**Surface energy and minimum direct gap for a set of films with (010) faces**

The table below lists the surface energy and minimum direct gap of 9 films with (010) faces, all calculated at the PBE level with VASP 6.6.1.

| crystal | crystal structure | film | surface energy (J/m²) | minimum direct gap (eV) |
|---|---|---|---|---|
| CuSbSe2(010) | Pnma | 4.0 Å | 0.127 | 0.9 |
| ZnWO4(010) | P2/c | 5.8 Å | 0.247 | 3.5 |
| ScAlIn2N4(010) | Cm | 3.4 Å | 1.149 | 1.6 |
| ZrTiO4(010) | P2_12_12 | 7.7 Å | 1.117 | 2.6 |
| Sc3AlInN5(010) | Imm2 | 9.0 Å | 0.946 | 1.2 |
| Ga2InN3(010) | Cm | 5.0 Å | 1.500 | 0.6 |
| YTaO4(010) | C2/c | 16.6 Å | 1.236 | 3.6 |
| Y2O3(010) | Pbcn | 5.8 Å | 1.343 | 2.8 |
| Mg2ZnCdO4(010) | Amm2 | 16.0 Å | 0.886 | 1.1 |

The minimum direct gap does not appear to follow the surface energy in any consistent way here. Of the crystals in the table, Ga2InN3(010) has the highest surface energy, at 1.500 J/m², and CuSbSe2(010) the lowest, at 0.127 J/m².